**Maximum shift of a host atom and density of states near the Fermi level of point defects in crystals that contain niobium**

The table below lists the maximum shift of a host atom and density of states near the Fermi level of 14 point defects in crystals that contain niobium, all calculated with PBEsol in the unnamed plane-wave code.

```
crystal	crystal structure	defect	max. shift of a host atom (Å)	DOS within 0.4 eV of the Fermi level (states/eV per atom)
TaNbSi2C4	P3m1	Ta interstitial, cell of 33 atoms	1.572	0.298
Nb3ReSe8	–	Se vacancy (site 2 of 4), sheet, cell of 35 atoms	0.166	0.460
Ta4NbN5	P-6m2	Ta vacancy (site 1 of 2), cell of 39 atoms	0.151	0.205
ZrHf2NbN4	Cmmm	Nb vacancy, cell of 31 atoms	0.088	0.295
TiTaNb2N4	P3m1	N vacancy (next to 3 Ta and 3 Ti), +1.5% biaxial strain in the (0001) plane, cell of 31 atoms	0.086	0.363
Zr3NbN4	Cmmm	N vacancy (next to 1 Nb and 5 Zr), cell of 31 atoms	0.079	0.356
NbMoN2	P-6m2	N vacancy, cell of 47 atoms	0.070	0.426
Nb4CN2	I-4m2	Nb vacancy (5-fold site), cell of 34 atoms	0.066	0.447
Ti2NbSi2	P4/mbm	Si vacancy, cell of 29 atoms	0.054	0.643
HfTa2Nb3N6	Amm2	N vacancy (next to 3 Nb and 3 Ta), cell of 23 atoms	0.052	0.324
TaNb4Mo5	P4/mmm	Ta-on-Mo antisite (site 3 of 3), cell of 40 atoms	0.027	0.734
TaNbC2	R-3m	Ta-on-Nb antisite, cell of 28 atoms	0.017	0.329
Ta3NbC4	Cmmm	Nb-on-Ta antisite (site 1 of 2), cell of 32 atoms	0.013	0.324
TaNb2N3	P-6m2	Nb-on-Ta antisite, cell of 24 atoms	0.011	0.115
```

Sorting by maximum shift of a host atom leaves the density of states near the Fermi level without a clear pattern. The largest maximum shift of a host atom belongs to the Ta interstitial in TaNbSi2C4 (1.572 Å). The smallest maximum shift of a host atom belongs to the Nb-on-Ta antisite in TaNb2N3 (0.011 Å).